### Elemental crystals, calculated volume per atom and density

We calculated the volume per atom and density of 10 elemental crystals with BLYP, using VASP. The results are collected in the table. BLYP usually gives volumes slightly larger than measured, and so densities slightly too low.

<table>
<tr><th>crystal</th><th>structure</th><th>volume per atom (Å³)</th><th>density (g/cm³)</th></tr>
<tr><td>Sr</td><td>Pm-3n</td><td>57.1</td><td>2.5</td></tr>
<tr><td>Eu</td><td>fcc</td><td>43.4</td><td>5.8</td></tr>
<tr><td>Ca</td><td>fcc</td><td>42.5</td><td>1.6</td></tr>
<tr><td>Pb</td><td>P6/mmm</td><td>35.2</td><td>9.8</td></tr>
<tr><td>Te</td><td>bcc</td><td>32.1</td><td>6.6</td></tr>
<tr><td>Pt</td><td>Pm-3m</td><td>19.3</td><td>16.8</td></tr>
<tr><td>Rh</td><td>Pm-3m</td><td>17.3</td><td>9.9</td></tr>
<tr><td>W</td><td>bcc</td><td>16.8</td><td>18.2</td></tr>
<tr><td>Si</td><td>I4_1/amd</td><td>16.6</td><td>2.8</td></tr>
<tr><td>Os</td><td>hcp</td><td>15.0</td><td>21.0</td></tr>
</table>

Of the crystals in the table, Sr had the largest volume per atom (57.1 Å³) and Os the smallest volume per atom (15.0 Å³). On the whole, the volume per atom tended to be smaller where the density was higher.

The trend did not hold for Pb and Si: Pb had the higher density (9.8 g/cm³, against 2.8 g/cm³ for Si), but its volume per atom, 35.2 Å³, was larger than that of Si, 16.6 Å³. Pb was denser than Si even though its atoms took up more room. Its atoms were heavier, with a mean mass of 207.2 u against 28.1 u, and that accounted for the difference. A similar density did not mean a similar volume per atom: Pb had 9.8 g/cm³ and 35.2 Å³, Rh had 9.9 g/cm³ and 17.3 Å³.